# Calculated shear modulus, mean nearest-neighbour distance and c-axis lattice thermal conductivity at 300 K of crystals of space group P3m1

Here we look at 8 crystals of space group P3m1. Their shear modulus, mean nearest-neighbour distance and c-axis lattice thermal conductivity at 300 K were calculated with r2SCAN, using the unnamed code, and are collected in the table.

```
crystal,shear modulus (GPa),mean nearest-neighbour distance (Å),c-axis lattice thermal conductivity at 300 K (W/(m K))
Si5Ge,67.08,2.36,54.2
In2AsP,31.50,2.59,37.5
AlGaIn4N6,66.29,2.04,36.9
Si5Sn,56.96,2.39,28.3
Ga2InAs2P,40.98,2.46,15.6
GaIn2SbAs2,28.99,2.61,9.2
Mg2ZnCdO4,36.86,1.99,8.1
Cd2HgS3,16.21,2.55,1.5
```

Of the crystals in the table, Si5Ge has the highest shear modulus, 67.08 GPa, and Cd2HgS3 the lowest, 16.21 GPa. On the whole, a higher c-axis lattice thermal conductivity at 300 K goes with a higher shear modulus in this table. Not every pair follows this. Although In2AsP has a higher c-axis lattice thermal conductivity at 300 K than Si5Sn (37.5 W/(m K) against 28.3 W/(m K)), its shear modulus is lower (31.50 GPa against 56.96 GPa). Compare In2AsP with AlGaIn4N6. Their c-axis lattice thermal conductivities at 300 K are almost equal, 37.5 W/(m K) and 36.9 W/(m K), while their shear moduli differ clearly: 31.50 GPa against 66.29 GPa.